The table below lists the calculated defect formation energy and maximum shift of a host atom of 9 phosphorus vacancies, obtained with PBE in VASP.

```
crystal     crystal structure                                               defect  defect formation energy (eV)  max. shift of a host atom (Å)
Al2In3P5                  R3m            P vacancy (site 3 of 5), cell of 29 atoms                          4.15                            0.4
Al2GaAsP2                  Cm            P vacancy (site 2 of 4), cell of 23 atoms                          3.62                            0.6
Al6AsP5                  Pmm2            P vacancy (site 2 of 3), cell of 23 atoms                          4.11                            0.4
Al4AsP3                  Amm2            P vacancy (site 1 of 2), cell of 31 atoms                          4.05                            0.6
Ga4SbAs2P                P3m1                          P vacancy, cell of 31 atoms                          2.53                            0.6
Al3Ga2InP6               P31m  P vacancy (next to 3 Al and 1 Ga), cell of 35 atoms                          4.13                            0.4
In6P5N                   C222            P vacancy (site 1 of 3), cell of 23 atoms                          2.10                            0.3
Ta2Nb2AsP3                 Cm            P vacancy (site 3 of 3), cell of 23 atoms                          4.37                            0.1
AlGa3P4                  P3m1            P vacancy (site 2 of 4), cell of 31 atoms                          3.07                            0.3
```

Of all entries, the P vacancy in Ta2Nb2AsP3 shows the highest defect formation energy, 4.37 eV, and the P vacancy in In6P5N the lowest, 2.10 eV. No obvious connection between the defect formation energy and the maximum shift of a host atom emerges from these values. The mean defect formation energy is 3.85 eV among the 6 crystals that contain aluminium and 3.00 eV among the rest. Here the defects carry no charge, and their energies assume that atoms are exchanged with the pure elements.